### Films that contain gallium and their mean nearest-neighbour distance and ionisation energy

Below you'll find 10 films that contain gallium with their mean nearest-neighbour distance and ionisation energy. These are calculated values. The method was PBE, run in VASP.

| crystal | crystal structure | film | mean nearest-neighbour distance (Å) | ionisation energy (eV) |
|---|---|---|---|---|
| Al3GaPN3(11-20) | P3m1 | 6.6 Å | 1.9039 | 4.963 |
| AlGaO3(0001) | – | 9 Å, Ga at the surface | 1.8734 | 6.536 |
| Ga5Bi2Sb3(110) | – | 11 Å, Bi at the surface | 2.6865 | 4.098 |
| GaCuS2(110) | I-42d | 3.8 Å | 2.2333 | 5.754 |
| AlGa2As2N(010) | Imm2 | 3.8 Å | 2.1561 | 4.497 |
| GaIn4As3P2(100) | Imm2 | 4.2 Å | 2.5224 | 5.151 |
| Ga2SbAs(11-20) | R3m | 8.5 Å | 2.5295 | 4.726 |
| AlGaAg2O4(11-20) | P-3m1 | 6.0 Å | 1.9070 | 5.664 |
| Ga2O3(0001) | R-3c | 6.8 Å | 1.8871 | 7.068 |
| GaAlSb2(010) | Cm | 4.4 Å | 2.6449 | 4.976 |

- Crystals with a higher ionisation energy mostly have a smaller mean nearest-neighbour distance. It is a tendency, not a strict rule.
- Compare GaCuS2(110) with Al3GaPN3(11-20). GaCuS2(110) has the higher ionisation energy of the two, 5.754 eV against 4.963 eV. Its mean nearest-neighbour distance is still larger, 2.2333 Å against 1.9039 Å.
- The ionisation energy hardly differs between Al3GaPN3(11-20) and GaAlSb2(010) (4.963 eV and 4.976 eV). The mean nearest-neighbour distance does: 1.9039 Å for Al3GaPN3(11-20), 2.6449 Å for GaAlSb2(010).